Each row of the table is one of 10 point defects in crystals that contain zirconium. The outward shift of the neighbours and defect formation energy are given for each. The calculations used MACE-MPA-0 and were run in MACE.

```
crystal    crystal structure                                      defect  mean outward shift of neighbours (Å)  defect formation energy (eV)
Zr5CN4                  R-3m  Zr vacancy (site 3 of 3), cell of 29 atoms                                  0.11                           5.0
BaZr2PbO6               Amm2   O vacancy (site 3 of 4), cell of 29 atoms                                  0.13                           5.1
Zr2AlC              P6_3/mmc                 C vacancy, cell of 31 atoms                                  0.05                           2.9
Zr5HfN6                 P2/m   N vacancy (site 2 of 4), cell of 23 atoms                                  0.02                           3.2
ZrAl3                 I4/mmm         Al-on-Zr antisite, cell of 36 atoms                                 -0.01                           0.8
ZrTiN2                  R-3m                Ti vacancy, cell of 27 atoms                                  0.11                           3.3
Zr10Al6O               P-31m                Al vacancy, cell of 33 atoms                                 -0.03                           2.2
ZrCuSiAs              P4/nmm                Zr vacancy, cell of 31 atoms                                 -0.07                           3.9
ZrSiC2                  P3m1  Zr vacancy (site 1 of 3), cell of 35 atoms                                 -0.11                           5.7
ZrTiSi4                 Amm2         Ti-on-Zr antisite, cell of 30 atoms                                 -0.05                           0.4
```

In this table, knowing the outward shift of the neighbours of a crystal tells you little about its defect formation energy. The two are not clearly linked. In this table, 3 crystals contain silicon. Their mean outward shift of the neighbours is -0.08 Å. The remaining crystals average 0.05 Å. The defects are neutral. Their energies are for atoms exchanged with the pure elements.